For 9 crystals of space group Pa-3 I calculated the volumes per atom with PBEsol, using the unnamed code, and collected the results below. The mean atomic mass column isn't a calculated result. It follows directly from the formula.

| crystal | volume per atom (Å³) | mean atomic mass (u) |
|---|---|---|
| TiS2 | 17.4 | 37.3 |
| NiP2 | 13.1 | 40.2 |
| ZrS2 | 20.6 | 51.8 |
| RhS2 | 15.1 | 55.7 |
| InN | 14.3 | 64.4 |
| InP | 23.0 | 72.9 |
| InAs | 25.6 | 94.9 |
| InSb | 31.2 | 118.3 |
| PdTe2 | 23.7 | 120.5 |

On the whole, mean atomic mass goes up with volume per atom: where the volume per atom is larger, the mean atomic mass tends to be higher too. TiS2 and InN go against this. TiS2 has the larger volume per atom of the two (17.4 Å³ against 14.3 Å³), yet its mean atomic mass is lower: 37.3 u against 64.4 u. The volume per atom runs from 13.1 Å³ for NiP2 up to 31.2 Å³ for InSb. Splitting the table: 4 crystals contain indium, and their mean volume per atom is 23.5 Å³, against 18.0 Å³ for the remaining ones. Here one element moves down its group (InN 14.3 Å³, InP 23.0 Å³, InAs 25.6 Å³, InSb 31.2 Å³), and the volume per atom keeps rising.